Using UPET 0.3.1 at the PET-OMAD-S level, we have calculated the Young's modulus, heat capacity at 300 K and Debye temperature of 9 crystals of space group Pm-3m. The results are collected in the table below.

```
crystal  Young's modulus (GPa)  isobaric heat capacity at 300 K (J/(K·mol of atoms))  elastic Debye temperature (K)
Ba4TeS3                     56                                                  24.9                          220.7
Ba4SeS3                     60                                                  24.7                          233.9
LaY3S4                      94                                                  23.5                          314.4
Ca3PbS4                     87                                                  23.9                          338.5
Y4SbP3                     128                                                  23.6                          366.8
Sr3CaF8                     95                                                  23.3                          400.6
MgNi3C                     196                                                  21.1                          508.1
Ti3AlB                     211                                                  20.7                          619.7
Sc4SN3                     319                                                  20.8                          800.9
```

The highest Young's modulus in the table belongs to Sc4SN3 (319 GPa), and the lowest to Ba4TeS3 (56 GPa). A higher Debye temperature is, for the most part, accompanied by a higher Young's modulus. One exception is Ca3PbS4 relative to LaY3S4. The Debye temperature is 338.5 K for Ca3PbS4 and 314.4 K for LaY3S4, but the Young's modulus of Ca3PbS4, 87 GPa, is lower than the 94 GPa of LaY3S4.